Listed below are the change in volume per atom and substitution energy of 16 gold-doped crystals, as calculated with r2SCAN in VASP.

```
crystal,crystal structure,defect,change in volume (%),substitution energy (eV)
CoNiSi4,P4/mmm,"Au-doped, cell of 24 atoms",4.0,2.5
CaMg3H8,Immm,"Au-doped, cell of 24 atoms",2.2,3.0
Al3Cu2,P-3m1,"Au-doped, cell of 30 atoms",1.8,-0.3
FeNi3,Cu3Au type,"Au-doped, cell of 32 atoms",1.8,0.8
ScPtSb,half-Heusler,"Au-doped, cell of 24 atoms",1.1,2.2
Pd2Si,antifluorite,"Au-doped, cell of 24 atoms",1.0,1.2
LiPd2Ge,Heusler,"Au-doped, cell of 32 atoms",1.0,0.7
Al2NiPt,I4/mmm,"Au-doped, cell of 32 atoms",0.8,1.6
TiPd2,I4/mmm,"Au-doped, cell of 27 atoms",0.6,0.0
Al2CuPt,P4mm,"Au-doped, cell of 32 atoms",0.6,1.1
Zr2Rh,I4/mcm,"Au-doped, cell of 24 atoms",0.5,0.4
CdS,rock salt,"Au-doped, cell of 32 atoms",0.3,2.1
Ta2O5,Cmmm,"Au-doped, cell of 28 atoms",-0.1,13.2
CdZnS2,P-4m2,"Au-doped, cell of 32 atoms",-0.9,2.6
Cu2HgSnS4,I-42m,"Au-doped, cell of 32 atoms",-1.1,0.6
HgCdTe2,P3m1,"Au-doped, cell of 36 atoms",-1.1,0.8
```

Looking at the substitution energy column, the values range from -0.3 eV for Au-doped Al3Cu2 up to 13.2 eV for Au-doped Ta2O5. Knowing the change in volume per atom of a crystal here does not tell you much about its substitution energy. Each defect is neutral, and its energy assumes that atoms are exchanged with the pure elements.